## The elastic constant C33, electronic permittivity and formation energy of crystals of space group P-4m2

We calculated the elastic constant C33, electronic permittivity and formation energy of 9 crystals of space group P-4m2. The calculations used PBEsol and were run in VASP.

```
crystal     C33 (GPa)  electronic relative permittivity  formation energy (eV/atom)
GeSiC2            351                               7.6                      0.0502
Mg2ZnCdTe4         54                               7.1                     -0.5905
YInN2             138                               7.3                     -0.7671
CsKMgS2            52                               4.2                     -0.8521
ZrTiCo2As2        302                              18.7                     -0.9065
Mg4Te3Se           46                               5.4                     -0.9085
YGaN2             171                               7.2                     -0.9088
YAlN2             171                               6.4                     -1.3158
MgZnO2            149                               3.8                     -2.0905
```

As a tendency, the electronic permittivity is higher in crystals whose elastic constant C33 is higher. YAlN2 and YInN2 break the tendency. With 171 GPa, YAlN2 has a higher elastic constant C33 than YInN2, which has 138 GPa. Yet the electronic permittivity of YAlN2, 6.4, is lower than that of YInN2, 7.3. The 4 crystals that contain magnesium have a mean electronic permittivity of 5.1. The others have a mean of 9.4.